Data set of point defects in crystals that contain cadmium: distance to the site's neighbours, substitution energy and change in volume per atom

Each row of the table is one of 10 point defects in crystals that contain cadmium, and the columns give its distance to the site's neighbours, substitution energy and change in volume per atom. The numbers were calculated in UPET 0.3.1 with PET-OMat-S+D3(BJ).

\begin{tabular}{lrrrrr}
\hline
crystal & crystal structure & defect & mean distance to neighbours (Å) & substitution energy (eV) & change in volume (\%) \\
\hline
CdSe & rock salt & I-doped, cell of 32 atoms & 3.0010 & -0.1 & 1.83 \\
CdHgSeS & R3m & Bi-doped, cell of 28 atoms & 2.7923 & 1.2 & 2.12 \\
CdHgI4 & P-4m2 & Te-doped, cell of 24 atoms & 2.7717 & 1.8 & -1.55 \\
InCdAgSe3 & Cm & Na-doped, cell of 36 atoms & 2.7393 & -0.3 & 0.15 \\
CdCu2GeS4 & Pmn2\_1 & Bi-doped, cell of 32 atoms & 2.6376 & 1.4 & 3.34 \\
MgCdI2Br2 & Pmm2 & Se-doped, cell of 24 atoms & 2.5749 & 1.7 & -2.21 \\
AlCdAsSe & R3m & Ga-doped, cell of 28 atoms & 2.4848 & 0.3 & 0.17 \\
CdS & zinc blende & Si-doped, cell of 32 atoms & 2.4525 & 2.1 & -0.16 \\
CdHgBr4 & P-4m2 & S-doped, +0.75\% biaxial strain in the (001) plane, cell of 24 atoms & 2.4259 & 1.9 & -2.70 \\
Mg2ZnCdO4 & Pmm2 & Bi-doped, cell of 32 atoms & 2.3911 & 2.2 & 4.79 \\
\hline
\end{tabular}

The substitution energy ranges from -0.3 eV for Na-doped InCdAgSe3 to 2.2 eV for Bi-doped Mg2ZnCdO4. Across the table, a larger distance to the site's neighbours tends to go with a lower substitution energy. Te-doped CdHgI4 and Ga-doped AlCdAsSe go against this tendency. Te-doped CdHgI4 has the larger distance to the site's neighbours of the two (2.7717 Å against 2.4848 Å), yet its substitution energy (1.8 eV) is higher than that of Ga-doped AlCdAsSe (0.3 eV). Bi-doped CdHgSeS and Na-doped InCdAgSe3 also go against the tendency. The distance to the site's neighbours of Bi-doped CdHgSeS is 2.7923 Å and that of Na-doped InCdAgSe3 is 2.7393 Å, while their substitution energies are 1.2 eV and -0.3 eV, so the substitution energy of Bi-doped CdHgSeS is higher. If you separate the 4 crystals that contain selenium from the others, their mean substitution energy is 0.3 eV, against 1.9 eV for the remainder. The defects are neutral. Their energies are given for atoms exchanged with the pure elements.